# The volume per atom and c-axis phonon-limited resistivity at 300 K of crystals that contain tantalum as calculated

I used the unnamed code with PBEsol to calculate the volume per atom and c-axis phonon-limited resistivity at 300 K of 9 crystals that contain tantalum. The table collects the results.

\begin{tabular}{lrr}
\hline
crystal & volume per atom (Å³) & c-axis phonon-limited resistivity at 300 K (μΩ cm) \\
\hline
TiTa3N4 (P-6m2) & 10.4 & 307.12 \\
TaMoCO (P3m1) & 10.7 & 182.91 \\
TaNbSi2C4 (P3m1) & 12.1 & 90.40 \\
TiTaN (P4/nmm) & 12.4 & 52.98 \\
Ta2GaC (P6\_3/mmc) & 14.0 & 43.01 \\
TaMoAsC (P3m1) & 13.3 & 42.65 \\
HfTaC2 (P4/nmm) & 11.5 & 23.49 \\
TaNb7 (I4/mmm) & 17.5 & 20.14 \\
TaNbW2 (P4/mmm) & 16.5 & 4.68 \\
\hline
\end{tabular}

As a rule, the volume per atom falls as the c-axis phonon-limited resistivity at 300 K rises in this table, though not in every case. One deviation concerns TiTaN and HfTaC2: with 52.98 μΩ cm against 23.49 μΩ cm, TiTaN has the higher c-axis phonon-limited resistivity at 300 K, yet its volume per atom, 12.4 Å³, is larger than the 11.5 Å³ of HfTaC2. Of the crystals listed, TaNb7 has the largest volume per atom (17.5 Å³) and TiTa3N4 the smallest volume per atom (10.4 Å³). The 3 crystals that contain niobium have a mean volume per atom of 15.4 Å³, the others one of 12.1 Å³.